Here are 9 films with (0001) faces, each with its maximum atomic spin moment, surface energy and density of states near the Fermi level. The numbers come from calculations with PBEsol, run in FLEUR.

```
crystal         crystal structure    film  max. spin moment of an atom (μB)  surface energy (J/m²)  DOS within 0.2 eV of the Fermi level (states/eV per atom)
Fe3Ni2(0001)                 R-3m  12.1 Å                               3.0                    2.6                                                        1.2
Co(0001)                      hcp  15.8 Å                               1.7                    2.5                                                        0.8
EuMg2Bi2(0001)              P-3m1  15.3 Å                               6.8                    0.6                                                        0.8
TiOF(0001)                   R-3m  17.3 Å                               0.8                    0.2                                                        0.7
Ce2O3(0001)                 P-3m1   5.9 Å                               0.9                    0.8                                                        2.0
CoNi2(0001)             CdI2 type   6.0 Å                               1.8                    2.2                                                        1.4
Co2Ni(0001)             CdI2 type   6.0 Å                               1.7                    2.7                                                        1.4
Fe3Sn(0001)              P6_3/mmc   4.3 Å                               2.5                    1.6                                                        1.1
Mn3Sn(0001)              P6_3/mmc   4.2 Å                               2.6                    1.8                                                        1.4
```

Of all the crystals here, EuMg2Bi2(0001) has the largest maximum atomic spin moment, at 6.8 μB. TiOF(0001) has the smallest, at 0.8 μB. Sorting the crystals by surface energy does not sort them by maximum atomic spin moment in any recognisable way.